## Films that contain nickel: net spin moment per atom and density of states near the Fermi level

For 11 films that contain nickel, net spin moment per atom and density of states near the Fermi level were calculated with PBE using FLEUR. The results are listed below.

```
crystal         crystal structure                     film  net moment per atom (μB)  DOS within 0.2 eV of the Fermi level (states/eV per atom)
Al2Fe3Ni5(101)                  –  10 Å, Al at the surface                      0.99                                                       0.67
Ni3Au(10-10)                    –   9 Å, Au at the surface                      0.46                                                       1.59
FeNi(110)                       –   9 Å, Fe at the surface                      1.74                                                       0.92
Fe3Ni5Ru2(101)                  –  10 Å, Ru at the surface                      1.23                                                       1.06
FeNi2Ru(101)                    –   8 Å, Ru at the surface                      1.11                                                       1.15
Mg3Ni2O5(0001)                  –  11 Å, Ni at the surface                      0.40                                                       0.36
Fe3Ni2(0001)                 R-3m                   12.3 Å                      1.93                                                       1.30
Mn2NiAu(110)               P4/mmm                    8.3 Å                      2.15                                                       0.53
MnFeNi2(101)                    –   8 Å, Mn at the surface                      1.89                                                       0.90
Fe4Ni(001)                 I4/mmm                   21.3 Å                      2.26                                                       1.03
NiIr2(0001)             CdI2 type                    6.4 Å                      0.54                                                       1.55
```

Values of net spin moment per atom range from 0.40 μB for Mg3Ni2O5(0001) to 2.26 μB for Fe4Ni(001). No clear link between density of states near the Fermi level and net spin moment per atom appears in these data.